Calculations with Stillinger-Weber in LAMMPS 22 Jul 2025 give the Young's modulus, transverse speed of sound and mean nearest-neighbour distance of the 12 crystals of space group Imm2 listed here.

| crystal | Young's modulus (GPa) | transverse speed of sound (km/s) | mean nearest-neighbour distance (Å) |
|---|---|---|---|
| ZnCd2TeS2 | 84.2 | 2.53 | 2.508 |
| Zn5Te2Se3 | 83.8 | 2.42 | 2.495 |
| Zn7Se6S | 77.1 | 2.40 | 2.425 |
| ZnCd2Se3 | 77.2 | 2.32 | 2.516 |
| CdHg4S5 | 71.8 | 1.95 | 2.533 |
| Zn3Hg2Se5 | 61.9 | 1.87 | 2.494 |
| ZnHg2TeS2 | 64.6 | 1.86 | 2.474 |
| Cd4HgTe4Se | 51.4 | 1.77 | 2.733 |
| Cd4HgTe5 | 49.0 | 1.72 | 2.802 |
| CdHg4Se5 | 55.4 | 1.64 | 2.629 |
| ZnHg2Te2Se | 46.2 | 1.52 | 2.648 |
| CdHg4Te5 | 41.3 | 1.42 | 2.798 |

The highest Young's modulus in the table belongs to ZnCd2TeS2 (84.2 GPa), the lowest to CdHg4Te5 (41.3 GPa). Crystals with a higher transverse speed of sound tend to have a higher Young's modulus as well. Zn7Se6S and ZnCd2Se3 go against this tendency. The transverse speed of sound of Zn7Se6S is higher (2.40 km/s against 2.32 km/s), while its Young's modulus is lower: 77.1 GPa against 77.2 GPa.

Calculations of this kind do not show whether all of these crystals can be made, and some of them exist only on paper.